Computed density and mean nearest-neighbour distance across crystals of space group Cm that contain oxygen

This table summarizes density and mean nearest-neighbour distance of 14 crystals of space group Cm that contain oxygen, as computed at the SevenNet-0 level with SevenNet. Mean atomic mass is derived from composition, not from the calculations.

| crystal | density (g/cm³) | mean nearest-neighbour distance (Å) | mean atomic mass (u) |
|---|---|---|---|
| HfTi2VO8 | 4.864 | 1.882 | 38 |
| Ta3MoO8 | 7.503 | 1.971 | 64 |
| SrTaPbBiO6 | 7.403 | 2.092 | 78 |
| MgCd3O4 | 5.605 | 2.113 | 53 |
| MgZn4CdO6 | 5.237 | 2.014 | 41 |
| MgSnBi2O6 | 7.645 | 2.052 | 66 |
| MgZnCdO3 | 5.039 | 2.033 | 42 |
| ScGa3O6 | 5.281 | 1.930 | 35 |
| MgZn2Cd3O6 | 5.612 | 2.050 | 49 |
| Ga2Cd3SnO8 | 6.454 | 2.059 | 52 |
| Mg2Zn3CdO6 | 4.804 | 2.010 | 38 |
| Zr2TiGeO8 | 4.346 | 1.893 | 36 |
| Mg5CdO6 | 3.748 | 2.052 | 27 |
| GdYIn2O6 | 6.428 | 2.167 | 57 |

Densities range from 3.748 g/cm³ for Mg5CdO6 to 7.645 g/cm³ for MgSnBi2O6. Where the density is higher, the mean atomic mass is usually higher too. An exception is ScGa3O6, whose density of 5.281 g/cm³ exceeds that of HfTi2VO8 (4.864 g/cm³), yet whose mean atomic mass (35 u) is lower than that of HfTi2VO8 (38 u). Because density is mean atomic mass over volume per atom, the larger volume per atom of HfTi2VO8 (12.9 Å³, against 11.0 Å³ for ScGa3O6) makes it less dense than ScGa3O6, even though its atoms are heavier.

Calculations of this kind do not show whether all of these crystals can be made, and some exist only on paper.